# The band gap and formation energy of crystals of space group R3 from calculation

Using GPAW and PBE+D3(BJ), we determined the band gap and formation energy of 13 crystals of space group R3. The table summarizes these results.

```
crystal    band gap (eV)  formation energy (eV/atom)
TaNbH2O6           2.678                     -1.7408
YBiI6              2.804                     -1.2927
SnSb2O6            1.343                     -1.2703
ScSbI6             2.113                     -1.1515
MgGeBr6            1.425                     -1.0895
SnPbI6             0.629                     -0.7684
TaNbH2S6           0.000                     -0.5623
TaVH2S6            0.000                     -0.4913
Pt3SeS5            0.000                     -0.4427
Sn3Se5S            0.479                     -0.4027
TaNbH2Se6          0.000                     -0.3151
VRhGe2Te6          0.000                     -0.1837
CrWGe2Te6          0.000                      0.0093
```

The calculations placed CrWGe2Te6 at the top of the range in formation energy, with 0.0093 eV/atom, and TaNbH2O6 at the bottom, with -1.7408 eV/atom. In general, a higher formation energy went together with a smaller band gap, although not in every case. The comparison of Sn3Se5S with TaNbH2S6 ran counter to this: a formation energy of -0.4027 eV/atom against -0.5623 eV/atom came with a band gap of 0.479 eV against 0.000 eV, so the band gap of Sn3Se5S was larger. Grouping the crystals showed a mean formation energy of -0.3868 eV/atom for the 3 that contain selenium, against -0.8541 eV/atom for all others. Along the series TaNbH2O6 -1.7408 eV/atom, TaNbH2S6 -0.5623 eV/atom, TaNbH2Se6 -0.3151 eV/atom, in which one element was replaced by the next one down its group, the formation energy rose at every step.